## Table: band gaps for crystals that contain silicon

The table lists band gaps for 19 crystals that contain silicon, calculated with GLLB-SC in GPAW. These calculations use structures relaxed earlier with r2SCAN. Unlike the other values, the mean atomic mass follows directly from the formula.

| crystal | band gap (eV) | mean atomic mass (u) |
|---|---|---|
| Si7Sn (P-43m) | 0.5 | 39 |
| Si2GeSn (P-4m2) | 0.5 | 62 |
| Si2Sn (I-4m2) | 0.6 | 58 |
| Si5Ge7P16 (P1) | 0.8 | 41 |
| Si3As4 (P-43m) | 0.9 | 55 |
| Zn2Si2Sb3As (C2) | 0.9 | 78 |
| MgCdSi2As4 (I-4) | 2.1 | 62 |
| ZnSiP2 (I-42d) | 2.2 | 39 |
| SiGe3C4 (P-43m) | 2.9 | 37 |
| Si2GeC3 (P6_3mc) | 3.0 | 27 |
| HfSiS4 (I4_1/amd) | 3.1 | 56 |
| SiGeSn2Se4S4 (C2) | 3.2 | 65 |
| SnSiO4 (Cmmm) | 4.6 | 35 |
| Ti3SiO8 (Pm) | 4.9 | 25 |
| Mg3ZnSi2Ge2N8 (P1) | 5.1 | 28 |
| Si2GeN4 (P2_1/m) | 5.8 | 26 |
| Si5GeN8 (I-4) | 5.9 | 23 |
| Si2GeSnO8 (C2) | 6.6 | 31 |
| SiO2 (P4_12_12) | 9.9 | 20 |

As a rule, where the band gap is larger, the mean atomic mass is lower. Exceptions exist, among them SiGeSn2Se4S4 and Si7Sn. The band gap of SiGeSn2Se4S4 is larger (3.2 eV versus 0.5 eV), while its mean atomic mass is higher (65 u versus 39 u). Of the crystals listed, 4 contain oxygen. Their mean band gap is 6.5 eV, that of the others 2.5 eV.